The table lists the Debye temperature and bulk modulus of 13 crystals that contain silicon, calculated with optB88-vdW in CP2K 2026.2.

```
crystal     structure  elastic Debye temperature (K)  bulk modulus (GPa)
SiGe         wurtzite                         448.73                  71
ZrSiS          P4/nmm                         544.29                 130
HgSiPN           P3m1                         319.70                  87
SiC       zinc blende                        1171.69                 212
RuSi        CsCl type                         472.12                 238
SiSn      zinc blende                         319.81                  52
LiInSi   half-Heusler                         373.85                  48
La2AlSi          Amm2                         289.62                  56
AuSi        NiAs type                         156.67                 100
CoSi2        fluorite                         494.39                 164
NiSi2        fluorite                         432.41                 132
SiGe            P-6m2                         448.32                  72
SiSnC2          P-4m2                         674.63                 159
```

The table shows a tendency for the bulk modulus to rise with the Debye temperature. LiInSi departs from this tendency: its Debye temperature is higher than that of AuSi (373.85 K against 156.67 K), yet its bulk modulus is lower (48 GPa against 100 GPa). The tendency is also not followed by SiSnC2 relative to RuSi: with a higher Debye temperature (674.63 K as opposed to 472.12 K), SiSnC2 has a lower bulk modulus (159 GPa as opposed to 238 GPa). The highest and lowest values of the bulk modulus are those of RuSi (238 GPa) and LiInSi (48 GPa).